What follows is a table of densities of states near the Fermi level for 12 crystals that contain phosphorus, computed with PBEsol in GPAW. Structures came from an earlier relaxation with PBE. Mean atomic masses are taken from the formulas rather than calculated. Keep in mind that some of these crystals exist only on paper, and calculations of this kind cannot tell whether each one can be made.

```
crystal    structure  mean atomic mass (u)  DOS within 0.2 eV of the Fermi level (states/eV per atom)
Al4Bi2SbP       P3m1                    85                                                      0.052
TaNbP2          Pmm2                    84                                                      0.190
Be3AlBi2P      P-6m2                    72                                                      0.241
Pb2AsPS6        C2/m                    71                                                      0.457
Zn2GeSbP        P4mm                    71                                                      0.332
AlSb2AsP2       P3m1                    68                                                      0.091
Mn3GaP         Pm-3m                    53                                                      0.971
MnNiP          P-62m                    48                                                      0.635
Mn2P           P-62m                    47                                                      0.897
Mn3FeP4           Pm                    43                                                      0.648
TiP         P6_3/mmc                    39                                                      0.375
LiFeP         P4/nmm                    31                                                      0.518
```

For Al4Bi2SbP the density of states near the Fermi level is 0.052 states/eV per atom, the lowest in the set, whereas Mn3GaP reaches 0.971 states/eV per atom, the highest. There is a tendency for mean atomic mass and density of states near the Fermi level to move in opposite directions: where the mean atomic mass is higher, the density of states near the Fermi level is usually lower. Against the tendency, Mn3GaP and TiP stand the other way round in density of states near the Fermi level: Mn3GaP has the higher mean atomic mass (53 u vs. 39 u), but a density of states near the Fermi level of 0.971 states/eV per atom, which is higher than 0.375 states/eV per atom. Another case that goes against the trend is Mn2P versus LiFeP. Mn2P has the higher mean atomic mass (47 u against 31 u), yet its density of states near the Fermi level of 0.897 states/eV per atom is higher than the 0.518 states/eV per atom of LiFeP. Mean density of states near the Fermi level: 0.788 states/eV per atom for the 4 crystals that contain manganese, 0.282 states/eV per atom for all the others.